**Crystals of space group Pmm2 that contain arsenic: lattice parameter a, density and band gap**

Below are the lattice parameter a, density and band gap of 8 crystals of space group Pmm2 that contain arsenic. They were calculated with the unnamed code, using r2SCAN.

\begin{tabular}{lrrr}
\hline
crystal & a (Å) & density (g/cm³) & band gap (eV) \\
\hline
Ga4BiSbAs2 & 4.205 & 6.0 & 0.00 \\
TaWMo2As4 & 3.358 & 10.8 & 0.00 \\
Ga3In3Sb2As2P2 & 4.214 & 5.2 & 0.18 \\
Al3GaAsP3 & 3.906 & 3.1 & 1.74 \\
Al2SbAs & 4.195 & 4.0 & 1.31 \\
NaScBi2As2 & 3.830 & 6.8 & 0.00 \\
AlInAsN & 3.449 & 5.3 & 0.00 \\
AlGaSbAs & 4.185 & 4.7 & 0.47 \\
\hline
\end{tabular}

Band gap and density tended to move in opposite directions: where the band gap was larger, the density was mostly lower. The 4 crystals that contain aluminium had a mean band gap of 0.88 eV, the others one of 0.04 eV.